## Calculated maximum shift of a host atom and defect formation energy of hydrogen interstitials

The following values of maximum shift of a host atom and defect formation energy were calculated for 12 hydrogen interstitials with SevenNet-0, using SevenNet.

| crystal | crystal structure | defect | max. shift of a host atom (Å) | defect formation energy (eV) |
|---|---|---|---|---|
| Ni2PdPt | Pmmm | H interstitial, cell of 33 atoms | 0.24 | −0.290 |
| ZrTi3O8 | Cm | H interstitial, cell of 37 atoms | 0.26 | −0.121 |
| ScAlGa4As6 | Cm | H interstitial, cell of 37 atoms | 0.31 | −0.047 |
| TiNbCo4 | F-43m | H interstitial, cell of 25 atoms | 0.16 | 0.104 |
| TiCo6Mo | P-6m2 | H interstitial, cell of 25 atoms | 0.13 | 0.280 |
| NaRhO2 | R-3m | H interstitial, cell of 29 atoms | 0.41 | 0.293 |
| TiNbAl6 | C2/m | H interstitial, cell of 25 atoms | 0.16 | 0.507 |
| Ga2Te5 | I4/m | H interstitial, cell of 29 atoms | 0.25 | 0.626 |
| RuSi | P2_13 | H interstitial, cell of 33 atoms | 0.12 | 0.641 |
| NbSi2 | P6_222 | H interstitial, cell of 28 atoms | 0.14 | 1.063 |
| Y2O3 | P-3m1 | H interstitial, +1% biaxial strain in the (0001) plane, cell of 31 atoms | 0.98 | 1.143 |
| AlGaO3 | R32 | H interstitial, cell of 41 atoms | 0.23 | 1.291 |

The maximum shift of a host atom varies without clear dependence on the defect formation energy in this table. Neutral defects are assumed throughout. The reference for exchanged atoms is the pure elements.